In VASP 6.6.1, with PBEsol, the minimum direct gap, mean nearest-neighbour distance and effective electron mass were calculated for 13 crystals of space group P4mm, and the table reports the results.

| crystal | minimum direct gap (eV) | mean nearest-neighbour distance (Å) | electron mass (mₑ) |
|---|---|---|---|
| Li4ZrTiSi2O10 | 3.51 | 1.77 | 1.9 |
| TaNb2AsO10 | 0.93 | 1.84 | 0.4 |
| Ti2SnPb3O9 | 2.08 | 2.05 | 0.8 |
| BaTiO3 | 2.17 | 2.09 | 0.6 |
| K3TaNb2O9 | 2.33 | 2.11 | 0.4 |
| Ba3HfTi2O9 | 1.91 | 2.16 | 0.6 |
| SrZrO3 | 3.62 | 2.16 | 0.6 |
| BaHfCl2O2 | 2.00 | 2.48 | 0.8 |
| CsNa2CuSe2 | 0.45 | 2.68 | 0.1 |
| Na2Mg2SbP | 0.82 | 2.80 | 0.2 |
| Cs2KLiCl4 | 4.06 | 2.83 | 0.5 |
| CsNa2CuTe2 | 0.50 | 2.87 | 0.1 |
| K2Mg2SbP | 1.17 | 2.98 | 0.2 |

Crystals with a larger mean nearest-neighbour distance mostly have a smaller effective electron mass. With a mean nearest-neighbour distance of 2.48 Å, BaHfCl2O2 exceeds TaNb2AsO10 (1.84 Å) in this respect, yet the effective electron mass of BaHfCl2O2, 0.8 mₑ, is larger than that of TaNb2AsO10, 0.4 mₑ. At 2.98 Å, the mean nearest-neighbour distance of K2Mg2SbP is the largest in the set. That of Li4ZrTiSi2O10, 1.77 Å, is the smallest.